Computed maximum zone-centre phonon frequency without LO shift, minimum optical phonon frequency, minimum direct gap and volume per atom for crystals that contain rubidium

The table lists the maximum zone-centre phonon frequency without LO shift, minimum optical phonon frequency, minimum direct gap and volume per atom of 13 crystals that contain rubidium, calculated with PBEsol in Quantum ESPRESSO 7.5.

\begin{tabular}{lrrrrr}
\hline
crystal & structure & max. phonon at Γ, no LO shift (cm⁻¹) & min. optical phonon at Γ (cm⁻¹) & minimum direct gap (eV) & volume per atom (Å³) \\
\hline
RbScO2 & R-3m & 516 & 92.1 & 3.64 & 14.3 \\
Rb2NiF6 & Fm-3m & 635 & 79.4 & 1.80 & 16.5 \\
Rb2PdF6 & Fm-3m & 590 & 56.3 & 2.24 & 17.4 \\
Rb2PtF6 & Fm-3m & 578 & 48.0 & 2.70 & 17.6 \\
Rb2Ni3S4 & Fmmm & 377 & 67.1 & 0.93 & 21.6 \\
RbAgS & P4/nmm & 221 & 56.2 & 0.62 & 24.5 \\
RbLiSe & P4/nmm & 357 & 68.2 & 2.44 & 25.7 \\
Rb2PtCl6 & Fm-3m & 339 & 45.3 & 1.78 & 26.8 \\
Rb2PtBr6 & Fm-3m & 237 & 20.4 & 1.09 & 30.9 \\
RbMg2AsSe & I-4m2 & 316 & 31.6 & 0.66 & 31.8 \\
Rb4HCl3 & P4/mmm & 534 & 27.7 & 3.45 & 33.6 \\
Rb4TiSe4 & P-43m & 330 & 27.5 & 2.26 & 35.3 \\
CsRbIBr & P4/mmm & 85 & 24.4 & 3.84 & 48.5 \\
\hline
\end{tabular}

In most cases, the higher the minimum optical phonon frequency, the smaller the volume per atom. The trend does not hold for RbLiSe and Rb2PtF6, among others: RbLiSe has the higher minimum optical phonon frequency of the two (68.2 cm⁻¹ against 48.0 cm⁻¹) but a larger volume per atom (25.7 Å³ against 17.6 Å³). Values of volume per atom range from 14.3 Å³ for RbScO2 to 48.5 Å³ for CsRbIBr.